**Table of minimum direct gaps for crystals that contain fluorine**

I calculated the minimum direct gaps of 20 crystals that contain fluorine with PBEsol in Quantum ESPRESSO 7.5, and the table below lists the results. Before these calculations I relaxed the structures with PBE. I did not calculate the mean atomic mass. It comes from the chemical formula alone.

| crystal | structure | minimum direct gap (eV) | mean atomic mass (u) |
|---|---|---|---|
| TaO2F | P4/mmm | 2.48 | 58 |
| LaScF6 | P-3m1 | 5.24 | 37 |
| KNaTiF6 | F-43m | 4.79 | 25 |
| YScF6 | P-3m1 | 5.75 | 31 |
| BaNaGaF6 | P312 | 5.96 | 38 |
| CsNaF2 | R-3m | 5.34 | 48 |
| CaMgF4 | Cmc2_1 | 6.59 | 23 |
| CdPbF4 | R-3m | 3.63 | 66 |
| BaCdSbF | P4/nmm | 0.25 | 98 |
| AsH4F | P6_3mc | 4.98 | 16 |
| PbF2 | fluorite | 4.46 | 82 |
| HfNF | Pmn2_1 | 2.68 | 70 |
| CdPb2F6 | I4/mmm | 3.95 | 71 |
| Pb2ClOF | Cmme | 2.67 | 97 |
| Cu2IF | Pmc2_1 | 1.10 | 68 |
| KAgSnF6 | F-43m | 1.64 | 42 |
| CaMgF4 | Pmn2_1 | 6.18 | 23 |
| NaLi2F3 | I4/mmm | 7.16 | 16 |
| LaF3 | P6_3/m | 6.66 | 49 |
| Cs4PdPtF12 | R-3m | 1.64 | 59 |

I see the minimum direct gap and the mean atomic mass moving in opposite directions in most cases: a crystal with a larger minimum direct gap usually has a lower mean atomic mass. Compare LaF3 with AsH4F: the first has the larger minimum direct gap (6.66 eV against 4.98 eV) and still the higher mean atomic mass (49 u against 16 u). Another case that does not fit is PbF2 compared with KAgSnF6. The minimum direct gap of PbF2 is larger (4.46 eV for PbF2, 1.64 eV for KAgSnF6), while its mean atomic mass is higher (82 u for PbF2, 42 u for KAgSnF6).